We calculate densities of states near the Fermi level for 6 crystals that contain selenium with RPBE, running VASP, and list the results below. Before these calculations, another method, PBEsol, relaxes the crystal structures. The column of mean atomic mass comes from the chemical formula alone.

```
crystal,DOS within 0.2 eV of the Fermi level (states/eV per atom),mean atomic mass (u)
NbCrSe2 (P-6m2),0.4,75.71
VSeO (Pmn2_1),0.5,48.64
V2Se5 (I4/mmm),0.7,70.96
MnSe (rock salt),0.6,66.95
WMoSe6 (Amm2),0.5,94.20
Ag4Se3 (R-3m),0.6,95.48
```

We find no clear link between the density of states near the Fermi level and the mean atomic mass for these crystals.